## A comparison of maximum shift of a host atom, defect formation energy and outward shift of the neighbours in potassium vacancies

The table below lists the maximum shift of a host atom, defect formation energy and outward shift of the neighbours of 12 potassium vacancies, calculated with SevenNet-l3i5 in SevenNet 0.13.0.

```
crystal	crystal structure	defect	max. shift of a host atom (Å)	defect formation energy (eV)	mean outward shift of neighbours (Å)
K2O	antifluorite	K vacancy, cell of 47 atoms	0.298	0.8	0.20
KNa2AuO2	Pnnm	K vacancy, cell of 23 atoms	0.164	1.8	0.14
KNaCl2	R-3m	K vacancy, cell of 27 atoms	0.128	3.8	0.12
KH3F4	R-3c	K vacancy, cell of 31 atoms	0.276	6.1	0.09
K2TiF6	P-3m1	K vacancy, cell of 26 atoms	0.200	5.4	0.06
KMgF3	cubic perovskite	K vacancy, cell of 39 atoms	0.057	5.3	0.06
KPd2O3	R-3m	K vacancy, cell of 23 atoms	0.064	3.1	0.06
KFeSe2	C2/c	K vacancy, cell of 31 atoms	0.195	2.2	0.06
K3TaNb2O9	Amm2	K vacancy (site 1 of 2), cell of 29 atoms	0.040	4.1	0.03
K2TaNbO6	Fm-3m	K vacancy, cell of 29 atoms	0.053	4.0	0.02
KMgP	P4/nmm	K vacancy, cell of 23 atoms	0.145	1.2	-0.05
K5Te3	I4/m	K vacancy (6-fold site), cell of 31 atoms	0.502	1.2	-0.10
```

With an outward shift of the neighbours of 0.20 Å, the K vacancy in K2O stands at the top of the set. The K vacancy in K5Te3 stands at the bottom, with -0.10 Å. No consistent tendency in the maximum shift of a host atom can be read from the outward shift of the neighbours for this set of crystals. All defects are taken as neutral. Their energies are given for atoms exchanged with the pure elements.